Computed distance to the site's neighbours and change in volume per atom for point defects in crystals that contain tungsten

The distance to the site's neighbours and change in volume per atom reported here for 19 point defects in crystals that contain tungsten are calculated values. I obtained them with r2SCAN+D3(BJ), as implemented in the unnamed plane-wave code, and list them in the table.

| crystal | crystal structure | defect | mean distance to neighbours (Å) | change in volume (%) |
|---|---|---|---|---|
| ZnWO4 | P2/c | Cd-doped, cell of 24 atoms | 2.227 | 3.679 |
| NbW2Se2S4 | Cm | 25% Al | 2.504 | 2.296 |
| WTeSe | P-6m2 | Nb-doped, cell of 24 atoms | 2.760 | 1.186 |
| W4Te3S5 | Cm | Ta-doped, cell of 24 atoms | 2.502 | 0.422 |
| NbWTeSe3 | P3m1 | Sb-doped, cell of 24 atoms | 2.812 | 0.395 |
| WSeS | P-6m2 | Br-doped, cell of 48 atoms | 2.633 | 0.283 |
| W2Te3Se | Pm | 12.5% Nb | 2.816 | 0.200 |
| WSe2 | P6_3/mmc | 25% Rh | 2.473 | 0.180 |
| W2Mo2TeS7 | P3m1 | Cl-doped, cell of 36 atoms | 2.530 | 0.146 |
| W2SeS3 | P-3m1 | 4.17% As | 2.526 | -0.027 |
| NbW2MoS8 | Pmm2 | Br-doped, cell of 48 atoms | 2.594 | -0.066 |
| NbWSe4 | P-6m2 | V-doped, cell of 24 atoms | 2.502 | -0.150 |
| TaW3Te2S6 | P3m1 | Cl-doped, cell of 36 atoms | 2.474 | -0.406 |
| NbWMo2S8 | Pm | P-doped, cell of 36 atoms | 2.408 | -0.534 |
| W2Se3S | P3m1 | P-doped, cell of 24 atoms | 2.412 | -0.625 |
| W2MoN3 | Cm | V-doped, cell of 36 atoms | 2.148 | -0.825 |
| NbWTe2Se2 | P-6m2 | 12.5% Sb | 2.894 | -1.089 |
| ReW3SeS7 | P3m1 | F-doped, cell of 36 atoms | 2.281 | -1.202 |
| Hf3W3Sb2 | R32 | 25% Ge | 2.878 | -1.560 |

The distances to the site's neighbours and changes in volume per atom in the table do not vary together in any evident manner. The change in volume per atom ranges from -1.560 % for Hf3W3Sb2 with 25% Ge to 3.679 % for Cd-doped ZnWO4.